Table of maximum zone-centre phonon frequency without LO shift, minimum optical phonon frequency and volume per atom for crystals that contain lead

The table lists maximum zone-centre phonon frequency without LO shift, minimum optical phonon frequency and volume per atom for 9 crystals that contain lead, calculated at the PET-OMat-S level with UPET.

\begin{tabular}{lrrrr}
\hline
crystal & structure & max. phonon at Γ, no LO shift (cm⁻¹) & min. optical phonon at Γ (cm⁻¹) & volume per atom (Å³) \\
\hline
Cs2GePbBr6 & P4/mmm & 146.52 & -124.0 & 39.6 \\
Pb3TeSeS & Imm2 & 162.27 & -60.5 & 30.9 \\
GePb2 & P-3m1 & 163.95 & 19.0 & 36.6 \\
MgPb2SeS2 & Imm2 & 233.81 & -126.4 & 25.2 \\
CdPbS2 & P3m1 & 260.79 & 24.5 & 30.8 \\
Mg2PbSe3 & P-3m1 & 293.21 & 55.4 & 23.8 \\
MoSnPbC & P3m1 & 761.68 & 34.5 & 21.6 \\
CuWPb2O6 & I4/m & 796.76 & -75.7 & 13.3 \\
CaWPb2O6 & Fm-3m & 825.92 & -181.7 & 14.8 \\
\hline
\end{tabular}

The volume per atom ranges from 13.3 Å³ for CuWPb2O6 to 39.6 Å³ for Cs2GePbBr6. Crystals with a larger volume per atom mostly have a lower maximum zone-centre phonon frequency without LO shift, though not without exception. Compare GePb2 with Pb3TeSeS: the volume per atom is 36.6 Å³ against 30.9 Å³, while the maximum zone-centre phonon frequency without LO shift is 163.95 cm⁻¹ against 162.27 cm⁻¹, so the maximum zone-centre phonon frequency without LO shift of GePb2 is higher despite its larger volume per atom.

In the phonon frequencies listed here, a negative value stands for an imaginary frequency. Such a mode shows that the structure is unstable as given.